The table below lists 7 films that contain phosphorus. For each crystal it gives the surface energy and band gap. All values were calculated with r2SCAN in the unnamed code.

| crystal | crystal structure | film | surface energy (J/m²) | band gap (eV) |
|---|---|---|---|---|
| TaAsP(010) | C2/m | 6.7 Å | 1.860 | 0.000 |
| GaInP2(11-20) | P3m1 | 10.0 Å | 0.639 | 1.690 |
| In6SbAs2P3(10-10) | P31m | 13.0 Å | 0.523 | 1.167 |
| Nb2As3P(010) | Cm | 6.7 Å | 1.683 | 0.000 |
| BeCdSn2P4(100) | I-4 | 11.3 Å | 0.838 | 1.108 |
| Ga6Sb2AsP3(100) | C2 | 18.4 Å | 0.618 | 0.996 |
| WP(001) | Pnma | 12.5 Å | 2.320 | 0.000 |

The band gap and the surface energy tend to move in opposite directions. Where the band gap is larger, the surface energy is usually lower. A few crystals may not follow this. The trend has exceptions, and GaInP2(11-20) and In6SbAs2P3(10-10) are one example. GaInP2(11-20) has a larger band gap than In6SbAs2P3(10-10) (1.690 eV versus 1.167 eV). Still, the surface energy of GaInP2(11-20) is higher (0.639 J/m² versus 0.523 J/m²).